**Crystals of space group Fd-3m: calculated density, band gap and effective electron mass**

For 6 crystals of space group Fd-3m, we calculated the density, band gap and effective electron mass with PBE, using VASP. The results are given below.

| crystal | density (g/cm³) | band gap (eV) | electron mass (mₑ) |
|---|---|---|---|
| CsAlS2 | 2.80 | 1.757 | 0.3 |
| SrSnSe2 | 5.04 | 1.482 | 0.3 |
| Ga2Ge2O7 | 5.99 | 0.791 | 0.2 |
| Ca2Ta2O7 | 6.30 | 2.312 | 0.7 |
| Sr2Ta2O7 | 6.97 | 1.638 | 0.8 |
| Ba2Ta2O7 | 7.53 | 1.147 | 0.8 |

Where the density is higher, the effective electron mass is usually larger too. Compared with CsAlS2, Ga2Ge2O7 has a higher density (5.99 g/cm³ against 2.80 g/cm³) but a smaller effective electron mass (0.2 mₑ against 0.3 mₑ), contrary to the trend. For the 3 crystals that contain tantalum, the mean effective electron mass is 0.8 mₑ. The remaining crystals average 0.3 mₑ.